## Net spin moment per atom and density of states near the Fermi level across a set of films that contain carbon

For 9 films that contain carbon, we calculated the net spin moment per atom and density of states near the Fermi level with r2SCAN in VASP 6.6.1, and the results are listed in the table. The crystal structures were relaxed beforehand with a different method, PBEsol.

| crystal | crystal structure | film | net moment per atom (μB) | DOS within 0.2 eV of the Fermi level (states/eV per atom) |
|---|---|---|---|---|
| Ti8V4C3O3(110) | – | 7 Å, V at the surface | 0.4 | 0.517 |
| Ta6Cr4C5(11-20) | – | 8 Å, Cr at the surface | 0.6 | 0.685 |
| VC(11-20) | WC type | 8.4 Å | 0.3 | 0.626 |
| NbCrAlC(11-20) | P-6m2 | 7.4 Å | 0.5 | 0.534 |
| Ti8Mn4C3O3(110) | – | 7 Å, Mn at the surface | 0.8 | 0.509 |
| Ti2V2CN(100) | C2/m | 6.8 Å | 0.2 | 0.657 |
| Co2C(100) | Pnnm | 6.5 Å | 0.5 | 0.666 |
| Ti8Cr4C3O3(110) | – | 7 Å, Cr at the surface | 0.6 | 0.418 |
| Zr2VCN2(010) | Imm2 | 6.7 Å | 0.1 | 0.221 |

Sorting the table by density of states near the Fermi level does not put the net spin moment per atom in any recognisable order. If we sort the table by net spin moment per atom, Ti8Mn4C3O3(110) comes out on top with 0.8 μB and Zr2VCN2(010) at the bottom with 0.1 μB. Take Ti8V4C3O3(110) and Ti8Mn4C3O3(110). Their densities of states near the Fermi level are close, 0.517 states/eV per atom and 0.509 states/eV per atom, while their net spin moments per atom are clearly apart, 0.4 μB and 0.8 μB.